The table lists band gaps for 10 crystals of space group Fm-3m that contain tin, calculated at the PBEsol level with FLEUR. Values of mean atomic mass come from the chemical formula rather than from the calculations.

\begin{tabular}{lrr}
\hline
crystal & band gap (eV) & mean atomic mass (u) \\
\hline
Fe3Sn & 0.00 & 71.56 \\
K2SnCl6 & 2.34 & 45.51 \\
Cs2SnI6 & 0.00 & 127.33 \\
Sr2ZrSnO6 & 4.14 & 48.12 \\
Ca2TiSnO6 & 3.25 & 34.27 \\
Cs2SnBr6 & 1.26 & 95.99 \\
Cs2SnCl6 & 2.59 & 66.36 \\
LaYSn6 & 0.00 & 117.51 \\
Cs2SnF6 & 5.76 & 55.39 \\
Ti3Sn & 0.00 & 65.58 \\
\hline
\end{tabular}

Crystals with a higher mean atomic mass mostly have a smaller band gap, though not without exception. Compare Cs2SnBr6 with Ti3Sn: the mean atomic mass is 95.99 u against 65.58 u, while the band gap is 1.26 eV against 0.00 eV, so the band gap of Cs2SnBr6 is larger despite its higher mean atomic mass. The band gap decreases steadily through Cs2SnF6 5.76 eV, Cs2SnCl6 2.59 eV, Cs2SnBr6 1.26 eV, Cs2SnI6 0.00 eV, where a single element descends its group.